Below are calculated band gap, ionisation energy and electron affinity for 8 single layers that contain tellurium. The calculations used PW91 and ran in GPAW. Before these calculations, the structures had been relaxed with PBE.

| crystal | band gap (eV) | ionisation energy (eV) | electron affinity (eV) |
|---|---|---|---|
| GeTe | 0.944 | 4.308 | 3.364 |
| Ge2TeSe | 1.000 | 4.394 | 3.394 |
| Sb2Te3 | 0.731 | 4.986 | 4.255 |
| GaInTe2 | 1.274 | 5.103 | 3.829 |
| GeBiSbTe4 | 0.888 | 5.125 | 4.238 |
| GaBi2SbTe6 | 0.239 | 5.138 | 4.899 |
| Ga2BiSbTe6 | 0.627 | 5.186 | 4.559 |
| Bi3SbTe6 | 0.813 | 5.374 | 4.561 |

Bi3SbTe6 has the highest ionisation energy in the table, at 5.374 eV. GeTe has the lowest, at 4.308 eV. Crystals with a higher ionisation energy mostly have a larger electron affinity as well. The rule is not strict, though. GaInTe2 and Sb2Te3 go against the trend. The ionisation energy is 5.103 eV for GaInTe2 and 4.986 eV for Sb2Te3. But the electron affinity is 3.829 eV for GaInTe2 and 4.255 eV for Sb2Te3, so it is smaller for GaInTe2. Group the crystals by whether they contain antimony. The 5 that do have a mean ionisation energy of 5.162 eV. The others have 4.602 eV.